Here we give the minimum direct gaps of 9 crystals that contain molybdenum. The values come from PBE calculations in CP2K 2026.2. The crystal structures were relaxed beforehand with r2SCAN+D3(BJ). The mean atomic mass comes from the formula alone, not from the calculations.

| crystal | structure | mean atomic mass (u) | minimum direct gap (eV) |
|---|---|---|---|
| CdMoTeO6 | P-42_1m | 48.0 | 3.291 |
| WMoSe2S2 | Pm | 83.6 | 1.387 |
| WMo2Se3S3 | Cm | 78.8 | 1.442 |
| Mo2SeS3 | P-3m1 | 61.2 | 0.903 |
| WMo3Se7S | Cm | 88.0 | 1.363 |
| WMo3S8 | Pmm2 | 60.7 | 1.547 |
| WMoS4 | P-3m1 | 68.0 | 1.484 |
| W2Mo2Se3S5 | Cm | 79.7 | 1.542 |
| WMoTe2Se2 | P-6m2 | 115.5 | 0.375 |

The minimum direct gap is largest for CdMoTeO6 (3.291 eV) and smallest for WMoTe2Se2 (0.375 eV). The table shows a trend. When the mean atomic mass is higher, the minimum direct gap is mostly smaller. Mo2SeS3 and W2Mo2Se3S5 are a counterexample. With 79.7 u against 61.2 u, W2Mo2Se3S5 has the higher mean atomic mass. But its minimum direct gap is larger: 1.542 eV, against 0.903 eV for Mo2SeS3. The minimum direct gap averages 1.169 eV over the 6 crystals that contain selenium. Over the other crystals it averages 2.107 eV.